# Maximum gap near the Fermi level and outward shift of the neighbours across point defects in crystals that contain scandium

The maximum gap near the Fermi level and outward shift of the neighbours below are computed values. We got them with PBE in VASP, for 8 point defects in crystals that contain scandium.

| crystal | crystal structure | defect | max. gap near the Fermi level (eV) | mean outward shift of neighbours (Å) |
|---|---|---|---|---|
| Sc2AlGaO6 | R3 | Sc-on-Ga antisite, cell of 40 atoms | 4.346 | 0.063 |
| ScGaN2 | R-3m | Ga-on-Sc antisite, cell of 28 atoms | 1.777 | -0.047 |
| ScAl3N4 | Pmm2 | N vacancy (next to 3 Al and 1 Sc), cell of 31 atoms | 1.448 | -0.001 |
| ScAlGaN3 | P3m1 | Ga-on-Sc antisite, cell of 24 atoms | 1.142 | -0.029 |
| ScGa3O6 | P-3m1 | O vacancy (next to 1 Ga and 3 Sc), cell of 29 atoms | 1.128 | -0.112 |
| Sc6InN7 | Immm | In-on-Sc antisite (site 3 of 3), cell of 28 atoms | 0.653 | 0.059 |
| Y9Sc2InN12 | C2/m | Sc-on-Y antisite (site 3 of 4), cell of 24 atoms | 0.510 | -0.060 |
| Sc2InN3 | P-3m1 | N vacancy (site 4 of 4), cell of 35 atoms | 0.277 | 0.024 |

For the outward shift of the neighbours, the two ends are the Sc-on-Ga antisite in Sc2AlGaO6 at 0.063 Å and the O vacancy in ScGa3O6 at -0.112 Å. The maximum gap near the Fermi level doesn't tell you much about the outward shift of the neighbours here. They aren't related in any clear way. The Ga-on-Sc antisite in ScAlGaN3 and the O vacancy in ScGa3O6 have nearly equal maximum gaps near the Fermi level, 1.142 eV and 1.128 eV. Their outward shifts of the neighbours differ clearly, -0.029 Å and -0.112 Å.